### Table of change in volume per atom, gap between filled and empty levels and distance to the site's neighbours for niobium-doped crystals

Listed below are 9 niobium-doped crystals. For each, the change in volume per atom, gap between filled and empty levels and distance to the site's neighbours were obtained by calculation with LDA in VASP.

| crystal | crystal structure | defect | change in volume (%) | gap between filled and empty levels (eV) | mean distance to neighbours (Å) |
|---|---|---|---|---|---|
| HfTiO4 | P-42_1m | Nb-doped, cell of 24 atoms | 1.809 | 0.000 | 1.9884 |
| Hf2AgIrSn2 | R3m | Nb-doped, cell of 24 atoms | -0.335 | 0.000 | 2.6956 |
| WMoO6 | P4mm | Nb-doped, cell of 32 atoms | 0.962 | 0.000 | 1.9643 |
| TiSiO4 | Cmmm | Nb-doped, cell of 24 atoms | 1.736 | 0.000 | 1.9652 |
| BaTiO3 | cubic perovskite | Nb-doped, cell of 40 atoms | 1.111 | 0.000 | 1.9805 |
| HfTiMn2O6 | R3 | Nb-doped, cell of 40 atoms | -0.793 | 0.060 | 2.0292 |
| SiO2 | P4_2/mnm | Nb-doped, cell of 24 atoms | 6.525 | 0.462 | 1.9656 |
| Ta2O5 | Cmmm | Nb-doped, cell of 28 atoms | -0.086 | 1.971 | 1.9813 |
| LaYTa2O8 | P2 | Nb-doped, cell of 24 atoms | -0.200 | 3.602 | 2.0132 |

Crystals with a larger change in volume per atom tend to have a smaller distance to the site's neighbours. Of Nb-doped HfTiO4 and Nb-doped WMoO6, it is Nb-doped HfTiO4 that has the larger change in volume per atom (1.809 %, against 0.962 % for Nb-doped WMoO6). Its distance to the site's neighbours, however, is larger: 1.9884 Å against 1.9643 Å. Of the crystals listed, 3 contain hafnium. Their mean distance to the site's neighbours is 2.2377 Å, while that of the others is 1.9784 Å.